# Point defects in crystals that contain nitrogen: maximum shift of a host atom, outward shift of the neighbours and defect formation energy

The table below lists the maximum shift of a host atom, outward shift of the neighbours and defect formation energy of 11 point defects in crystals that contain nitrogen, which we calculate with SevenNet-0 in SevenNet 0.13.0.

| crystal | crystal structure | defect | max. shift of a host atom (Å) | mean outward shift of neighbours (Å) | defect formation energy (eV) |
|---|---|---|---|---|---|
| ScGaIn2N4 | P3m1 | Ga-on-Sc antisite, cell of 32 atoms | 0.09 | -0.1 | 2.63 |
| TiMoN | P3m1 | N vacancy, cell of 26 atoms | 0.08 | 0.0 | 2.66 |
| Si5GeN8 | Pm | Ge-on-N antisite (site 6 of 8), cell of 28 atoms | 0.15 | 0.0 | 7.28 |
| GaAl3N4 | P3m1 | Ga-on-Al antisite (site 1 of 3), cell of 32 atoms | 0.06 | 0.1 | 1.86 |
| Zr3Ti4N7 | C2/m | Zr-on-Ti antisite (site 1 of 2), cell of 42 atoms | 0.06 | 0.1 | 0.24 |
| NaLiAsPN4 | I-4 | P-on-Li antisite, cell of 32 atoms | 0.41 | 0.1 | 3.70 |
| ZrTiN2 | P4/mmm | Zr-on-Ti antisite, +1.5% biaxial strain in the (001) plane, cell of 32 atoms | 0.06 | 0.1 | -0.05 |
| TaNbVN3 | P-6 | V vacancy, cell of 35 atoms | 0.12 | 0.1 | 2.76 |
| ScAlN2 | Pna2_1 | N vacancy (site 2 of 2), cell of 31 atoms | 0.47 | 0.2 | 4.42 |
| B4P3N | Pmm2 | P vacancy (site 2 of 2), cell of 31 atoms | 0.43 | 0.3 | 2.93 |
| AlN | zinc blende | Al-on-N antisite, cell of 32 atoms | 0.44 | 0.4 | 7.20 |

- The 3 crystals that contain titanium have a mean maximum shift of a host atom of 0.07 Å, the others one of 0.27 Å.
- In most cases, a larger maximum shift of a host atom goes together with a higher defect formation energy.
- One departure is seen for the N vacancy in ScAlN2, whose maximum shift of a host atom of 0.47 Å is larger than the 0.15 Å of the Ge-on-N antisite in Si5GeN8, while its defect formation energy of 4.42 eV is lower than the 7.28 eV of the Ge-on-N antisite in Si5GeN8.

The defect energies assume neutral defects and atoms exchanged with the pure elements.